The table below gives calculated maximum gap near the Fermi level and maximum atomic spin moment for 6 point defects in crystals that contain bismuth, obtained with HSE06@PBE as implemented in GPAW. The calculations use structures previously relaxed with a different method, r2SCAN+D3(BJ).

```
crystal      crystal structure                              defect  max. gap near the Fermi level (eV)  max. spin moment of an atom (μB)
BiSBr                     Pnma  S-on-Br antisite, cell of 24 atoms                                 1.4                               0.4
BiSI                      Pnma          Se-doped, cell of 24 atoms                                 1.3                               0.3
BiSeI                     Pnma          Te-doped, cell of 24 atoms                                 1.0                               0.3
BiBr3                     C2/m          Sn-doped, cell of 32 atoms                                 1.6                               0.2
Hg3Bi2S2Cl8               C2/m                            16.7% Pb                                 3.2                               0.2
BiSCl                     Pnma        Bi vacancy, cell of 23 atoms                                 1.1                               0.1
```

There is no discernible trend connecting maximum atomic spin moment with maximum gap near the Fermi level in this set. At 0.4 μB, the maximum atomic spin moment of the S-on-Br antisite in BiSBr is the largest in the table, whereas that of the Bi vacancy in BiSCl, at 0.1 μB, is the smallest.